# Calculated effective hole mass, minimum direct gap and effective electron mass of crystals of four elements

For each of 17 crystals of four elements, the table lists the effective hole mass, minimum direct gap and effective electron mass. These are computed values, obtained with PBEsol as implemented in VASP.

| crystal | structure | hole mass (mₑ) | minimum direct gap (eV) | electron mass (mₑ) |
|---|---|---|---|---|
| ZnCd4Te3Se2 | Imm2 | 0.135 | 0.49 | 0.05 |
| Li2TlBiCl6 | Fm-3m | 0.161 | 1.41 | 1.06 |
| AlGaTlP3 | Imm2 | 0.172 | 0.84 | 0.08 |
| Ba8Sb4H2O | I4/mmm | 0.248 | 0.50 | 0.16 |
| MgCd7Se2S6 | P3m1 | 0.344 | 0.76 | 0.11 |
| BaLa3As3S | P-6m2 | 0.352 | 1.11 | 1.14 |
| K2AgBiCl6 | Fm-3m | 0.375 | 2.67 | 0.37 |
| Sc2SeSO | P6_3mc | 0.421 | 1.30 | 0.45 |
| MgZn2CdO4 | Amm2 | 0.471 | 0.66 | 0.17 |
| BeAg2SnS4 | I-4 | 0.473 | 0.87 | 0.16 |
| AlB2PN2 | Cm | 0.493 | 1.45 | 0.64 |
| YInCO | P6_3mc | 0.504 | 1.13 | 0.27 |
| LaLuSc2O6 | R32 | 0.794 | 3.73 | 0.66 |
| Na2AlGaO4 | P-3m1 | 1.282 | 1.48 | 0.29 |
| NbVWO8 | Cm | 2.166 | 1.86 | 0.74 |
| CsKH2F4 | I422 | 2.916 | 6.49 | 0.52 |
| YAl4Ga3N8 | Cm | 3.158 | 2.64 | 0.25 |

If one sorts the crystals by minimum direct gap, the effective hole mass mostly increases along with it: a larger minimum direct gap tends to come with a larger effective hole mass. The tendency does not hold for Li2TlBiCl6 and MgZn2CdO4. With 1.41 eV against 0.66 eV, Li2TlBiCl6 has the larger minimum direct gap, but with 0.161 mₑ against 0.471 mₑ, its effective hole mass is smaller. K2AgBiCl6 and YInCO form a further exception. Of the two, K2AgBiCl6 has the larger minimum direct gap, 2.67 eV versus 1.13 eV for YInCO. Its effective hole mass, however, is smaller: 0.375 mₑ for K2AgBiCl6 and 0.504 mₑ for YInCO.